Here we have 7 crystals of space group Fm-3m that contain fluorine. For each one the table gives the lattice parameter a and density. These are calculated values, from PBEsol runs in the unnamed plane-wave code.

```
crystal,a (Å),density (g/cm³)
ZrVF6,8.16,3.13
Rb2LiRhF6,8.20,4.75
Rb2LiTlF6,8.51,5.36
K2NaInF6,8.58,3.47
Cs2GeF6,8.96,4.18
K3MoF6,8.98,3.00
Rb3YF6,9.54,3.52
```

In this table, knowing the lattice parameter a of a crystal tells you little about its density. The two are not clearly linked. Start with the extremes. Rb3YF6 has the largest lattice parameter a in the table, at 9.54 Å. ZrVF6 has the smallest, at 8.16 Å.

Some of these crystals exist only on paper. Calculations like these do not settle whether they can be made.